Calculated values (RPBE, SIESTA) of the band gaps for 11 crystals that contain fluorine follow. Before these calculations, each structure was relaxed with PBE. Mean atomic mass comes from the formula alone, not from the calculations.

```
crystal           mean atomic mass (u)  band gap (eV)
BaZnSbF (P4/nmm)                    86           0.00
Mn3O2F4 (Pmn2_1)                    30           0.00
Ni3O2F4 (Pmn2_1)                    32           0.00
BaNiSbF (P4/nmm)                    84           0.00
BaCuSbF (P4/nmm)                    85           0.00
LiCoF4 (P2_1/c)                     24           0.16
V3O2F4 (Pmn2_1)                     29           0.23
BaCdSbF (P4/nmm)                    98           0.49
BaMnSbF (P4/nmm)                    83           0.71
BaPdF4 (I4/mcm)                     53           1.26
Ca2PbF6 (P-3m1)                     45           5.04
```

No clear link between mean atomic mass and band gap appears here. Calculations with RPBE usually give band gaps smaller than those measured. Calculations of this kind do not show whether all of these crystals can be made. Some exist only on paper.